### Mean nearest-neighbour distance and minimum direct gap for a set of sheets that contain carbon

For 7 sheets that contain carbon, we collect here the mean nearest-neighbour distance and minimum direct gap as obtained from r2SCAN calculations carried out in GPAW 26.7.0.

| crystal | mean nearest-neighbour distance (Å) | minimum direct gap (eV) |
|---|---|---|
| BeSiTeC | 2.0196 | 1.722 |
| BeSiSeC | 1.9402 | 2.218 |
| BeSiCS | 1.8923 | 2.066 |
| InBCO | 1.8789 | 1.068 |
| ScBCO | 1.8248 | 0.641 |
| GaBCO | 1.7671 | 1.805 |
| AlBCO | 1.7073 | 2.568 |

Knowing the mean nearest-neighbour distance of a crystal in this set says little about its minimum direct gap. The largest minimum direct gap in the table belongs to AlBCO (2.568 eV), and the smallest to ScBCO (0.641 eV).